### Crystals of space group I4/m and their calculated volume per atom, maximum zone-centre phonon frequency without LO shift and minimum optical phonon frequency

Using PBE in VASP, we obtain the volume per atom, maximum zone-centre phonon frequency without LO shift and minimum optical phonon frequency of 8 crystals of space group I4/m. The table below lists the results.

| crystal | volume per atom (Å³) | max. phonon at Γ, no LO shift (cm⁻¹) | min. optical phonon at Γ (cm⁻¹) |
|---|---|---|---|
| Mg4ZnO5 | 9.7 | 512 | 184.49 |
| Zr4HfO10 | 11.1 | 641 | 103.83 |
| Ga2Te5 | 33.4 | 219 | 56.81 |
| Mg4ZnS5 | 17.6 | 286 | 32.01 |
| Ba2CaMoO6 | 15.1 | 757 | 28.03 |
| Mg4ZnSe5 | 20.6 | 223 | −27.50 |
| K4NaCl5 | 30.6 | 160 | −39.11 |
| MgZn2WO6 | 11.3 | 959 | −256.14 |

Ga2Te5 has the largest volume per atom in the table, 33.4 Å³, and Mg4ZnO5 has the smallest, 9.7 Å³. Crystals with a higher maximum zone-centre phonon frequency without LO shift tend to have a smaller volume per atom, though the relation is not strict. An exception is Ba2CaMoO6: its maximum zone-centre phonon frequency without LO shift of 757 cm⁻¹ is higher than that of Mg4ZnO5 (512 cm⁻¹), while its volume per atom of 15.1 Å³ is larger than that of Mg4ZnO5 (9.7 Å³).

Whenever the table shows a negative phonon frequency, the value corresponds to an imaginary frequency and signals that this form of the structure is not stable.